**The band gaps of crystals of space group Cmcm**

The table below holds 7 crystals of space group Cmcm. Its columns give the band gaps. The values come from calculations with GLLB-SC in GPAW 26.7.0. Before these calculations, all structures had been relaxed with rev-vdW-DF2. Unlike the other columns, the mean atomic mass is not computed. It is taken from the formula.

| crystal | mean atomic mass (u) | band gap (eV) |
|---|---|---|
| PbS | 119.63 | 2.08 |
| GeTe | 100.11 | 0.67 |
| InBr | 97.36 | 1.91 |
| SnS | 75.38 | 0.69 |
| GeS | 52.34 | 0.91 |
| AlIn2N3 | 49.77 | 1.49 |
| MoO3 | 35.99 | 1.34 |

The range of the band gap runs from 0.67 eV for GeTe to 2.08 eV for PbS. The band gap does not follow the mean atomic mass in any clear way. Neither rises nor falls with the other. Down one group, in the series GeS 0.91 eV, SnS 0.69 eV, PbS 2.08 eV, the band gap does not follow a single direction.